## Summary of calculated formation energy and band gap in crystals of 5 elements

For 12 crystals of 5 elements, the table gives the formation energy and band gap. These are calculated values, obtained with PBE in GPAW 26.7.0.

```
crystal         structure  formation energy (eV/atom)  band gap (eV)
Al4Si2GeSnO14          Cm                       -2.45           3.01
CaTiSnPbO6            I-4                       -2.22           2.47
KNaTaNbO6           F-43m                       -2.57           1.85
BaSr2Ti4PbO12      P4/mmm                       -2.89           1.85
Ge8Sn4Te8Se3S        P3m1                       -0.20           0.52
Ba2Ca2LiMg3Zn4         Pm                       -0.12           0.00
LaYRe4Si2C2          Amm2                       -0.45           0.00
BaSrMnCoO5           Pmmm                       -1.96           0.00
AlGaIn3Sb4As           Cm                       -0.16           0.00
ZrHfAlAsTe2         P-4m2                       -0.77           0.00
MgCdSn2PbS5          I4mm                       -0.62           0.00
ZrHfTa2Nb2N6           Cm                       -1.28           0.00
```

The formation energy and the band gap tend to move in opposite directions, so a higher formation energy usually comes with a smaller band gap. The trend does not hold for Ge8Sn4Te8Se3S and BaSrMnCoO5. With -0.20 eV/atom against -1.96 eV/atom, Ge8Sn4Te8Se3S has the higher formation energy, and still its band gap, at 0.52 eV, is larger than that of BaSrMnCoO5, at 0.00 eV. The formation energy spans from -2.89 eV/atom for BaSr2Ti4PbO12 to -0.12 eV/atom for Ba2Ca2LiMg3Zn4. With PBE, calculated band gaps tend to come out smaller than measured values.